The table holds calculated maximum atomic spin moment, maximum gap near the Fermi level, distance to the site's neighbours and change in volume per atom. It covers 10 point defects in crystals that contain zinc. The calculations used PBE in VASP.

```
crystal	crystal structure	defect	max. spin moment of an atom (μB)	max. gap near the Fermi level (eV)	mean distance to neighbours (Å)	change in volume (%)
ZnCdTe2	P3m1	Mn-doped, cell of 36 atoms	4.22	0.623	2.75	0.3
MgZnO2	Pmn2_1	Cu-doped, cell of 32 atoms	0.59	1.079	2.01	-0.1
Mg2ZnO3	P-6m2	25% Cu	0.59	0.201	2.07	0.0
MgZn7O8	Pm	7.14% Cu	0.57	0.337	2.01	-0.1
ZnSnO3	R32	25% Ag	0.38	0.413	2.24	3.1
Li4ZnH3N3	Imm2	8.33% C	0.33	1.609	1.11	1.1
Ca4ZnO5	I4/m	8.33% Ga	0.28	1.639	2.40	0.3
ZnS	wurtzite	In-doped, cell of 36 atoms	0.24	1.641	2.62	2.7
CdZnS2	P-4m2	Bi-doped, −1.5% biaxial strain in the (001) plane, cell of 32 atoms	0.23	1.416	2.77	2.1
MgZnSn2O6	R3	In-doped, cell of 40 atoms	0.07	1.758	2.21	0.2
```

In most cases a larger maximum gap near the Fermi level goes with a smaller maximum atomic spin moment. This is a tendency, not a law. An exception: Mn-doped ZnCdTe2 has a larger maximum gap near the Fermi level than MgZn7O8 with 7.14% Cu (0.623 eV against 0.337 eV). Its maximum atomic spin moment is larger all the same (4.22 μB against 0.57 μB). Of all entries, Mn-doped ZnCdTe2 has the largest maximum atomic spin moment: 4.22 μB. At the other end is In-doped MgZnSn2O6, with 0.07 μB.